Here we look at 10 point defects in crystals that contain carbon. For each one, the outward shift of the neighbours and density of states near the Fermi level were computed with PBEsol, using VASP 6.6.1, and the results are collected in the table.

```
crystal    crystal structure                                              defect  mean outward shift of neighbours (Å)  DOS within 0.4 eV of the Fermi level (states/eV per atom)
TaSiC2                P6_3mc                        Si vacancy, cell of 31 atoms                                 0.178                                                      0.349
Nb3CN2                 P-6m2  Nb vacancy (next to 3 C and 3 N), cell of 23 atoms                                 0.114                                                      0.331
Zr6CN5                 P-3m1           N vacancy (site 1 of 3), cell of 35 atoms                                 0.079                                                      0.290
Hf4CN3                 Pm-3m          Hf vacancy (next to 6 N), cell of 31 atoms                                 0.078                                                      0.215
Ti4CN3                  Cmmm           N vacancy (site 2 of 2), cell of 31 atoms                                 0.069                                                      0.352
TiMoCN                  P3m1          N vacancy (next to 6 Mo), cell of 31 atoms                                 0.040                                                      0.463
Hf2Ti3CN4                R3m                   N-on-C antisite, cell of 40 atoms                                 0.008                                                      0.337
TaNbC2                  Pmm2                 Nb-on-Ta antisite, cell of 32 atoms                                 0.007                                                      0.739
Zr2Hf2CN3               R-3m                   N-on-C antisite, cell of 32 atoms                                 0.004                                                      0.290
Si2GeSnC2                 Cm                        Ge vacancy, cell of 35 atoms                                -0.243                                                      0.123
```

Start by finding the ends of the range. The Nb-on-Ta antisite in TaNbC2 has the highest density of states near the Fermi level in the table, 0.739 states/eV per atom, and the Ge vacancy in Si2GeSnC2 has the lowest density of states near the Fermi level, 0.123 states/eV per atom. If you look for a link between outward shift of the neighbours and density of states near the Fermi level here, you will not find a clear one.